Here 9 crystals that contain germanium appear with their bulk modulus and volume per atom, each computed with optB88-vdW using CP2K 2026.2.

| crystal | structure | bulk modulus (GPa) | volume per atom (Å³) |
|---|---|---|---|
| Nb3Ge | Pm-3n | 169 | 17.326 |
| GeS | rock salt | 62 | 20.914 |
| SiGe | R3 | 64 | 20.198 |
| ZnGeSbP | I2_12_12_1 | 54 | 25.257 |
| ZnGeP2 | I-42d | 72 | 20.823 |
| Pt4Si3Ge5 | P-43m | 112 | 18.349 |
| CdGeAs2 | I-42d | 51 | 26.777 |
| GeS | Pnma | 31 | 22.092 |
| GeIBr | P3m1 | 19 | 33.473 |

GeIBr has the largest volume per atom in the table, 33.473 Å³, and Nb3Ge the smallest, 17.326 Å³. The volume per atom and the bulk modulus largely move in opposite directions. ZnGeSbP breaks the pattern relative to GeS (Pnma). Its volume per atom is larger (25.257 Å³ against 22.092 Å³), and still its bulk modulus is higher (54 GPa against 31 GPa).